Results for crystals of space group P-3m1: band gaps

Using HSE03 in VASP 6.6.1, we obtain the band gaps of 14 crystals of space group P-3m1. The table below lists the results. The crystal structures come from an earlier relaxation with r2SCAN. The formula fixes the mean atomic mass, so this column does not depend on the calculations.

```json
[
  {"crystal": "Al7InP8", "mean atomic mass (u)": 34.5, "band gap (eV)": 0.0},
  {"crystal": "Al7InAs8", "mean atomic mass (u)": 56.4, "band gap (eV)": 0.0},
  {"crystal": "K2RhF6", "mean atomic mass (u)": 32.8, "band gap (eV)": 1.8},
  {"crystal": "Zr2SN2", "mean atomic mass (u)": 48.5, "band gap (eV)": 1.3},
  {"crystal": "NaAg3C2O6", "mean atomic mass (u)": 38.9, "band gap (eV)": 2.1},
  {"crystal": "K2GeF6", "mean atomic mass (u)": 29.4, "band gap (eV)": 8.4},
  {"crystal": "FePdTe2", "mean atomic mass (u)": 104.4, "band gap (eV)": 0.0},
  {"crystal": "K3NaSe2O8", "mean atomic mass (u)": 30.4, "band gap (eV)": 5.7},
  {"crystal": "K2TiF6", "mean atomic mass (u)": 26.7, "band gap (eV)": 6.7},
  {"crystal": "K3NaTe2O8", "mean atomic mass (u)": 37.4, "band gap (eV)": 4.2},
  {"crystal": "K2IrF6", "mean atomic mass (u)": 42.7, "band gap (eV)": 1.6},
  {"crystal": "BaCd2Sb2", "mean atomic mass (u)": 121.1, "band gap (eV)": 0.4},
  {"crystal": "Zr2As2S", "mean atomic mass (u)": 72.9, "band gap (eV)": 0.8},
  {"crystal": "BaCd2As2", "mean atomic mass (u)": 102.4, "band gap (eV)": 0.8}
]
```

The table shows a general tendency for the mean atomic mass to decrease as the band gap increases, although not in every case. Zr2SN2 and Al7InP8 go against this tendency: Zr2SN2 has the larger band gap (1.3 eV against 0.0 eV), yet its mean atomic mass is higher (48.5 u against 34.5 u). K3NaTe2O8 and K2RhF6 form a further exception: K3NaTe2O8 has the larger band gap (4.2 eV against 1.8 eV), yet its mean atomic mass of 37.4 u is higher than the 32.8 u of K2RhF6.